Calculated band gaps across crystals that contain silver

For 15 crystals that contain silver, we calculate the band gaps with HSE06@PBE, running the calculations in GPAW, and collect the results in the table below. The atomic positions and cell shapes are relaxed beforehand with PBE. The mean atomic mass is simple arithmetic on the formula, not an output of the calculations.

| crystal | structure | band gap (eV) | mean atomic mass (u) |
|---|---|---|---|
| Ba2AgSi3 | Fddd | 0.2 | 78 |
| Ba2AgSb | Heusler | 0.5 | 126 |
| Na2AgSb | Cmcm | 1.1 | 69 |
| Cs3KAg2Bi2 | Pm | 1.2 | 134 |
| YAgSe2 | P3m1 | 1.7 | 89 |
| AlAgTe2 | I-42d | 1.9 | 98 |
| Ag2BrCl | P4/mmm | 1.9 | 83 |
| AgHgAsS3 | Cc | 2.0 | 80 |
| LaAgSO | P4/nmm | 2.4 | 74 |
| AgI | zinc blende | 2.4 | 117 |
| Ag2SO4 | Fddd | 2.8 | 45 |
| Li2AgF3 | I4/mmm | 2.9 | 30 |
| Li2AgF3 | P6_3/mcm | 3.2 | 30 |
| NaAgBrCl | R3m | 3.5 | 62 |
| Na7AgB4O10 | P1 | 4.3 | 21 |

Crystals with a larger band gap mostly have a lower mean atomic mass. Compare AgI with Na2AgSb. The band gap is larger for AgI, 2.4 eV against 1.1 eV, and still the mean atomic mass of AgI is higher: 117 u against 69 u. The 3 crystals that contain oxygen have a mean band gap of 3.2 eV, while the others average 1.9 eV. Na7AgB4O10 has the largest band gap in the table, 4.3 eV, while Ba2AgSi3 has the smallest, 0.2 eV.